## Table of lattice parameter c and mean nearest-neighbour distance for crystals of space group P-31m that contain nitrogen

Calculations with r2SCAN in the unnamed plane-wave code provided the lattice parameter c and mean nearest-neighbour distance of the 10 crystals of space group P-31m that contain nitrogen in the table. The mean atomic mass is not a calculated result but follows directly from the chemical formula.

```
crystal	mean atomic mass (u)	c (Å)	mean nearest-neighbour distance (Å)
Mn2N	41.29	4.369	1.96
Cr2N	39.33	4.381	1.91
Ti6NO2	37.02	4.768	2.07
W2N	127.23	4.800	2.07
Mo2N	68.64	4.804	2.07
Ta2N	125.30	4.933	2.15
Nb2N	66.61	4.984	2.16
TiW5N6	87.59	5.722	2.16
HfW5N6	98.48	5.802	2.19
ZrW5N6	91.21	5.806	2.19
```

Among the listed crystals, the lattice parameter c is largest for ZrW5N6 (5.806 Å) and smallest for Mn2N (4.369 Å). Crystals with a larger mean nearest-neighbour distance tend to have a larger lattice parameter c, although not without exception. An exception is Mn2N: its mean nearest-neighbour distance is larger than that of Cr2N (1.96 Å against 1.91 Å), yet its lattice parameter c is smaller (4.369 Å against 4.381 Å). In the series Cr2N 4.381 Å, Mo2N 4.804 Å, W2N 4.800 Å, one element is replaced by the next member down its group, and the lattice parameter c does not change monotonically. The mean lattice parameter c is 5.532 Å over the 4 entries that contain tungsten and 4.707 Å over all other entries.